### Hafnium-doped crystals: density of states near the Fermi level and substitution energy

Set: 13 hafnium-doped crystals. Quantities: density of states near the Fermi level and substitution energy. Source: PBEsol calculations in SIESTA.

```
crystal     crystal structure                                                               defect  DOS within 0.4 eV of the Fermi level (states/eV per atom)  substitution energy (eV)
YSc2N3                  P-3m1                                           Hf-doped, cell of 36 atoms                                                        0.1                    −1.208
ZrV2                 I4_1/amd  Hf-doped, +2.4% biaxial strain in the (001) plane, cell of 24 atoms                                                        1.8                    −0.032
CaTaFe4                 F-43m                                           Hf-doped, cell of 24 atoms                                                        0.8                    −0.650
ZrN                 rock salt                                           Hf-doped, cell of 32 atoms                                                        0.3                     0.007
Ti2NbMoSi4               Pmm2                                           Hf-doped, cell of 32 atoms                                                        0.5                     0.369
TiTaNb2C2                P3m1                                           Hf-doped, cell of 24 atoms                                                        0.6                     0.071
InN                 rock salt                                           Hf-doped, cell of 32 atoms                                                        0.1                    −4.062
TiAlCoAg                 P4mm  Hf-doped, −3.6% biaxial strain in the (001) plane, cell of 32 atoms                                                        0.7                     0.209
TiNiSi2                  Pmmm                                           Hf-doped, cell of 32 atoms                                                        0.5                     0.371
ScCuSi                  P-62m                                           Hf-doped, cell of 27 atoms                                                        0.2                     0.238
ScNi2             cubic Laves                                           Hf-doped, cell of 24 atoms                                                        0.8                     0.023
TaWMo2                Heusler                                           Hf-doped, cell of 32 atoms                                                        0.5                     0.542
MnB2                   P6/mmm                                           Hf-doped, cell of 24 atoms                                                        0.3                    −0.906
```

Top of the range in substitution energy: Hf-doped TaWMo2, 0.542 eV. Bottom: Hf-doped InN, −4.062 eV. Plotted against the density of states near the Fermi level, the substitution energy shows no clear pattern.